For 10 crystals of space group P4/mmm, we calculated the minimum optical phonon frequency, shear modulus and elastic constant C33 with HSE06, using the unnamed code, and collect the results in the following table.

| crystal | min. optical phonon at Γ (cm⁻¹) | shear modulus (GPa) | C33 (GPa) |
|---|---|---|---|
| InSb2BrO4 | 52.96 | 40.8 | 89.11 |
| NbAu3 | 65.50 | 45.9 | 208.17 |
| In2Rh | 81.87 | 48.3 | 225.11 |
| InAuPd2 | 97.46 | 56.0 | 198.27 |
| NbVMo2 | 199.15 | 63.0 | 403.26 |
| InNi2Au | 99.67 | 64.3 | 193.14 |
| InMo3 | 121.77 | 89.0 | 229.24 |
| VMo7 | 156.70 | 131.6 | 524.54 |
| Pt2WMo | 92.56 | 165.3 | 520.71 |
| NbRhIr2 | 143.12 | 216.4 | 547.40 |

- Of all entries, NbVMo2 shows the highest minimum optical phonon frequency, at 199.15 cm⁻¹, while InSb2BrO4 shows the lowest minimum optical phonon frequency, at 52.96 cm⁻¹.
- Looking down the table, one sees that the minimum optical phonon frequency mostly follows the shear modulus: crystals with a higher shear modulus usually have a higher minimum optical phonon frequency.
- Pt2WMo is an exception to this trend: its shear modulus is higher than that of NbVMo2 (165.3 GPa against 63.0 GPa), yet its minimum optical phonon frequency is lower (92.56 cm⁻¹ against 199.15 cm⁻¹).